**Results for crystals of three elements: shear modulus, volume per atom and maximum zone-centre phonon frequency without LO shift**

Below are calculated values of the shear modulus, volume per atom and maximum zone-centre phonon frequency without LO shift for 13 crystals of three elements. The method is MEAM, and the program is LAMMPS 22 Jul 2025.

```
crystal    structure  shear modulus (GPa)  volume per atom (Å³)  max. phonon at Γ, no LO shift (cm⁻¹)
FeCoNi          I4mm                70.22                 11.34                                 278.9
Fe2Co3Ni3      P-4m2                84.11                 11.29                                 300.6
FeCo8Ni3       P-31m                86.08                 11.11                                 308.5
MnFe2Co2        Fmmm                70.80                 11.56                                 281.7
Fe4Co3Ni       Im-3m                68.54                 11.60                                 306.1
FeCo2Ni2        C2/m                80.11                 11.22                                 316.0
Fe2Co2Ni        I4mm                70.79                 11.36                                 275.5
Mn2Fe2Ni        Fmm2                42.10                 11.87                                 262.1
Fe2Co4Ni        C2/m                70.67                 11.33                                 370.6
MnFe5Co           Cm                78.57                 11.72                                 293.7
MnFeCo2         Cmm2                55.70                 11.46                                 296.6
Fe3CoNi         Fmm2                67.14                 11.50                                 293.8
FeCoNi          P3m1                76.33                 11.30                                 278.8
```

- The table shows an inverse link. A higher shear modulus mostly comes with a smaller volume per atom.
- Compare MnFe5Co with FeCoNi (I4mm). The shear modulus is higher for MnFe5Co (78.57 GPa) than for FeCoNi (I4mm) (70.22 GPa). Still, the volume per atom of MnFe5Co is larger, at 11.72 Å³ against 11.34 Å³.
- The shear modulus ranges from 42.10 GPa for Mn2Fe2Ni to 86.08 GPa for FeCo8Ni3.